**Table of work function and density of states near the Fermi level: films that contain titanium**

I computed the work function and density of states near the Fermi level for 12 films that contain titanium with r2SCAN, using VASP 6.6.1, and collect the results in the following table. The structures used here had already been relaxed with PBEsol.

```
crystal         crystal structure   film  work function (eV)  DOS within 0.2 eV of the Fermi level (states/eV per atom)
Ti2VC3(001)                  Immm  9.0 Å               3.549                                                        0.4
TiTa2W2C5(110)             I4/mmm  4.4 Å               3.544                                                        0.4
TiAl2(001)                   Cmcm  7.5 Å               4.253                                                        0.7
Ti2Si3Ge(001)                P2/c  6.4 Å               3.898                                                        0.8
TiSi2(001)                   Fddd  6.4 Å               3.787                                                        0.8
TiN(10-10)              NiAs type  5.0 Å               3.503                                                        0.3
TiAlNiRu(110)                P4mm  6.4 Å               4.636                                                        0.4
Ti2N(001)                  rutile  6.0 Å               3.098                                                        1.0
TiW6(110)                    C2/m  8.6 Å               4.571                                                        0.7
TiNbSi4(110)                 F222  4.1 Å               4.101                                                        0.7
TiAg(110)                  P4/nmm  6.1 Å               4.066                                                        1.2
TiNbCN(110)                P4/mmm  6.5 Å               3.256                                                        0.4
```

The work function ranges from 3.098 eV for Ti2N(001) up to 4.636 eV for TiAlNiRu(110). Sorting the crystals by density of states near the Fermi level does not bring their work function into any recognisable order. I average the work function separately: 3.286 eV for the 3 crystals that contain nitrogen, and 4.045 eV for the rest.